### Crystals that contain germanium: effective electron mass and effective hole mass

Calculations with LDA in GPAW supplied the effective electron mass and effective hole mass shown for the 8 crystals that contain germanium in this table. Before these calculations, each structure was relaxed with r2SCAN+rVV10. Unlike the other columns, the mean atomic mass comes from the formula alone and not from the calculations.

```
crystal,electron mass (mₑ),hole mass (mₑ),mean atomic mass (u)
Ge2BiSbTe5 (P3m1),0.1,0.11,123.78
Ge2Sn2TeSe2S (Pm),0.2,0.51,87.54
In2Ge2S5 (P-3m1),0.3,0.78,59.47
GeSnSe2 (Pm),0.3,0.33,87.32
GeSnSeS (Pm),0.3,0.43,75.59
Sc2Ge2S5 (P-3m1),0.3,0.66,43.94
GeSnS4 (P-3m1),0.4,0.66,53.26
Ge3SnO6 (R3),1.2,0.89,43.26
```

As a rule, though with exceptions, a crystal whose mean atomic mass is higher has a smaller effective hole mass. Not every pair follows it, however. For In2Ge2S5 the mean atomic mass is 59.47 u and for Sc2Ge2S5 it is 43.94 u, so In2Ge2S5 has the higher mean atomic mass, but its effective hole mass of 0.78 mₑ is larger than the 0.66 mₑ found for Sc2Ge2S5. The largest effective hole mass in the set belongs to Ge3SnO6 (0.89 mₑ), and the smallest belongs to Ge2BiSbTe5 (0.11 mₑ).